The table lists the surface energy, ionisation energy and minimum direct gap of 8 films that contain barium, calculated with PBE in ABINIT 10.8.3.

| crystal | crystal structure | film | surface energy (J/m²) | ionisation energy (eV) | minimum direct gap (eV) |
|---|---|---|---|---|---|
| Ba2Sn(010) | Pnma | 11.4 Å | 0.44 | 2.44 | 0.2 |
| BaSrO2(110) | P4/mmm | 10.9 Å | 0.32 | 3.05 | 1.9 |
| Ba2Te3(110) | I4_1md | 7.0 Å | 0.32 | 4.16 | 0.7 |
| BaS(001) | rock salt | 16.1 Å | 0.31 | 4.22 | 2.1 |
| BaTe(110) | rock salt | 5.0 Å | 0.40 | 4.47 | 2.5 |
| BaHCl(100) | P4/nmm | 8.8 Å | 0.39 | 4.97 | 3.8 |
| BaCeO2F2(11-20) | R3m | 4.1 Å | 0.38 | 5.16 | 2.2 |
| BaSnF6(11-20) | R-3 | 3.8 Å | 0.19 | 9.02 | 5.6 |

Values of the minimum direct gap lie between 0.2 eV, for Ba2Sn(010), and 5.6 eV, for BaSnF6(11-20). Crystals with a larger minimum direct gap tend to have a higher ionisation energy as well. The trend does not hold for BaSrO2(110) and Ba2Te3(110). Although the minimum direct gap of BaSrO2(110) is larger (1.9 eV compared with 0.7 eV), its ionisation energy is lower, at 3.05 eV against 4.16 eV.